This table holds calculated density of states at the Fermi level and work function for 11 films with (001) faces. I ran the calculations in GPAW at the PBEsol level.

```
crystal        crystal structure                     film  DOS at the Fermi level (states/eV per atom)  work function (eV)
TaSi2(001)                I4/mmm                   16.3 Å                                         0.31                4.19
Ta2NbGe6(001)               C222                    6.7 Å                                         1.04                4.38
Ti2Al3Ge(001)                  –  12 Å, Ge at the surface                                         0.56                3.93
BaSi(001)                   Cmcm                    4.1 Å                                         1.04                2.24
Ti2Al3Pt(001)                  –  12 Å, Pt at the surface                                         0.67                4.00
NiSi(001)                  P2_13                   11.2 Å                                         0.32                4.78
NiS(001)               rock salt                   11.6 Å                                         0.72                5.25
TiCu(001)                 P4/nmm                   17.5 Å                                         1.02                4.25
NiCu(001)                 P4/nmm                   14.1 Å                                         1.32                4.74
Ti2Al3Si(001)                  –  12 Å, Si at the surface                                         0.56                3.98
TiAl2(001)                     –  12 Å, Al at the surface                                         0.38                4.34
```

The density of states at the Fermi level and the work function do not appear to be related in any clear way here. Of the crystals listed, NiCu(001) has the highest density of states at the Fermi level (1.32 states/eV per atom) and TaSi2(001) the lowest density of states at the Fermi level (0.31 states/eV per atom).